### Results for films with (100) faces: mean nearest-neighbour distance and surface energy

Listed below are the mean nearest-neighbour distance and surface energy of 10 films with (100) faces. All values were calculated at the EAM level, with LAMMPS used throughout.

| crystal | crystal structure | film | mean nearest-neighbour distance (Å) | surface energy (J/m²) |
|---|---|---|---|---|
| FeNi2Pd(100) | I4/mmm | 5.4 Å | 2.54 | 1.70 |
| FeCoNi(100) | I4mm | 6.2 Å | 2.47 | 2.02 |
| Ta8Pt(100) | I4/mmm | 19.2 Å | 2.82 | 2.48 |
| WMo4(100) | C2/m | 6.5 Å | 2.68 | 2.45 |
| Ni3Pd2(100) | C2/m | 11.2 Å | 2.51 | 1.83 |
| Au3Pd(100) | I4/mmm | 4.1 Å | 2.72 | 1.18 |
| TiMo5(100) | P2/m | 8.2 Å | 2.66 | 2.59 |
| TiCu(100) | P4/nmm | 6.2 Å | 2.60 | 1.69 |
| Au5Pt(100) | C2/m | 7.1 Å | 2.79 | 0.33 |
| Al2CoNi(100) | I4/mmm | 8.1 Å | 2.44 | 2.37 |

No systematic dependence of the mean nearest-neighbour distance on the surface energy can be discerned from these data. Of all entries, TiMo5(100) has the highest surface energy and Au5Pt(100) the lowest, with 2.59 J/m² and 0.33 J/m² respectively.